### Minimum direct gaps of crystals that contain lithium

The minimum direct gaps of 9 crystals that contain lithium were calculated with HSE06 in Quantum ESPRESSO 7.5 and are gathered in the table that follows. The crystal structures used here had been relaxed beforehand with PBEsol. The mean atomic mass needs no calculation of this kind, since it is fixed by the formula of each crystal.

```
crystal              mean atomic mass (u)  minimum direct gap (eV)
LiH (rock salt)                      3.97                     4.03
LiC (Immm)                           9.48                     4.59
Li2O (rutile)                        9.96                     5.12
Li2S (antifluorite)                 15.31                     5.44
Li2PdH4 (I4/mmm)                    17.76                     3.22
LiS (P6_3/mmc)                      19.50                     2.20
LiCl (rock salt)                    21.20                     7.85
Li2ZnSiS4 (I-4)                     29.45                     4.44
Li2PtH4 (I4/mmm)                    30.43                     3.24
```

Of the crystals in the table, LiCl has the largest minimum direct gap, at 7.85 eV, and LiS has the smallest, at 2.20 eV. Plotted against each other, the minimum direct gap and the mean atomic mass of these crystals scatter without a clear trend.